**Numerical experiment: density, elastic constant C13, elastic constant C11 and volume per atom of crystals of three elements**

The table lists the density, elastic constant C13, elastic constant C11 and volume per atom of 16 crystals of three elements, all calculated with PET-MAD-S 1.6 in UPET.

| crystal | structure | density (g/cm³) | C13 (GPa) | C11 (GPa) | volume per atom (Å³) |
|---|---|---|---|---|---|
| ZnCdCl4 | I-4 | 3.1 | 9.9 | 11 | 28.416 |
| Ca6As3P | R-3m | 2.6 | 28.5 | 63 | 31.790 |
| CaHgH3 | R3c | 5.8 | 27.7 | 63 | 14.048 |
| Cu2ClF | P4/mmm | 5.4 | 72.7 | 72 | 13.897 |
| LiCuCl2 | P4/mmm | 3.6 | 39.2 | 76 | 16.529 |
| CdCu3S4 | P3m1 | 4.7 | 61.7 | 102 | 18.982 |
| Ge2PbS3 | P-3m1 | 5.6 | 45.9 | 105 | 22.220 |
| Ga2InP3 | I-4m2 | 4.4 | 54.5 | 139 | 21.961 |
| Sr3P2O8 | R-3m | 4.5 | 55.9 | 157 | 12.763 |
| Sr3Te2O9 | R-3c | 5.7 | 33.5 | 163 | 13.721 |
| Ti3Cu2W | P4/mmm | 8.5 | 117.6 | 165 | 14.849 |
| ScTaP2 | P-6m2 | 6.9 | 89.3 | 210 | 17.310 |
| MgSnN2 | R3m | 5.0 | 55.6 | 241 | 14.109 |
| Ta2NbRu3 | P4/mmm | 13.2 | 164.2 | 299 | 15.890 |
| NbMo2N3 | P-3m1 | 8.8 | 259.1 | 332 | 10.282 |
| TaSi4C5 | P3m1 | 5.3 | 84.3 | 429 | 11.095 |

The elastic constant C11 ranges from 11 GPa for ZnCdCl4 to 429 GPa for TaSi4C5. On the whole, the elastic constant C13 is higher where the elastic constant C11 is higher. The tendency fails for Sr3Te2O9 relative to Cu2ClF: the elastic constant C11 is higher for Sr3Te2O9 (163 GPa, as against 72 GPa), whereas the elastic constant C13 is lower (33.5 GPa, as against 72.7 GPa). Dividing the table by whether the crystals contain tantalum gives a mean elastic constant C11 of 313 GPa for the 3 that do and 130 GPa for those that do not.